For 12 tungsten-doped crystals, the table gives the distance to the site's neighbours, change in volume per atom and substitution energy, as calculated with rev-vdW-DF2 in VASP 6.6.1.

```
crystal  crystal structure                                                             defect  mean distance to neighbours (Å)  change in volume (%)  substitution energy (eV)
Ta2Se               P4/nmm                                          W-doped, cell of 24 atoms                            3.009                 -0.33                     0.413
VSbSe4               P-6m2  W-doped, +2% biaxial strain in the (0001) plane, cell of 24 atoms                            2.577                  0.05                     0.862
TaMoSe4              P-6m2                                          W-doped, cell of 24 atoms                            2.555                  0.06                     0.379
NbMoTe4              P-6m2                                          W-doped, cell of 24 atoms                            2.746                  0.14                     0.602
MoTe2             P6_3/mmc  W-doped, +2% biaxial strain in the (0001) plane, cell of 24 atoms                            2.747                  0.05                     0.598
ZrTe5                 Cmcm                                          W-doped, cell of 36 atoms                            2.857                 -1.37                     3.859
GaSe                 P-6m2                                          W-doped, cell of 32 atoms                            2.445                 -0.11                     3.875
SnSe2            CdI2 type                                          W-doped, cell of 27 atoms                            2.548                 -1.70                     0.640
Mo4Se7S               P3m1                                          W-doped, cell of 36 atoms                            2.539                  0.06                     0.379
ZrSe2            CdI2 type                                          W-doped, cell of 27 atoms                            2.594                 -3.10                     3.886
VCoTe4               P-6m2                                          W-doped, cell of 24 atoms                            2.730                 -0.34                     0.923
YNbSe4                P2/m                                          W-doped, cell of 24 atoms                            2.574                 -0.93                     1.921
```

The change in volume per atom tends to be smaller where the substitution energy is higher. Counterexample: W-doped GaSe and W-doped SnSe2. Substitution energy: 3.875 eV and 0.640 eV. Change in volume per atom: -0.11 % and -1.70 %. So W-doped GaSe has the higher substitution energy and yet the larger change in volume per atom.

All defects are taken as neutral. The energies refer to exchange of atoms with the pure elements.